# Net spin moment per atom and work function in a set of films with (10-10) faces

This section reports calculated net spin moment per atom and work function for 7 films with (10-10) faces. All values come from PBE calculations carried out in VASP. Structural relaxation was carried out separately, with PBEsol, before the present calculations were run.

\begin{tabular}{lrrrr}
\hline
crystal & crystal structure & film & net moment per atom (μB) & work function (eV) \\
\hline
CrTe(10-10) & NiAs type & 14.0 Å & 1.9 & 4.482 \\
FeCo(10-10) & R-3m & 5.7 Å & 2.2 & 4.522 \\
FeNi(10-10) & R-3m & 5.7 Å & 1.7 & 4.579 \\
MnNiTe2(10-10) & P-3m1 & 13.9 Å & 0.8 & 4.616 \\
CrPdSb2(10-10) & – & 7 Å, Sb at the surface & 0.8 & 4.653 \\
CoPd(10-10) & R-3m & 6.1 Å & 1.1 & 4.816 \\
FeSe(10-10) & – & 10 Å, Se at the surface & 1.0 & 4.904 \\
\hline
\end{tabular}

The net spin moment per atom and the work function broadly move in opposite directions: entries whose net spin moment per atom is larger mostly have a work function that is smaller. An exception is CoPd(10-10) compared with MnNiTe2(10-10): although the net spin moment per atom of CoPd(10-10) is larger (1.1 μB against 0.8 μB), its work function is larger (4.816 eV against 4.616 eV). Of the crystals listed, FeSe(10-10) has the largest work function, at 4.904 eV, and CrTe(10-10) the smallest work function, at 4.482 eV.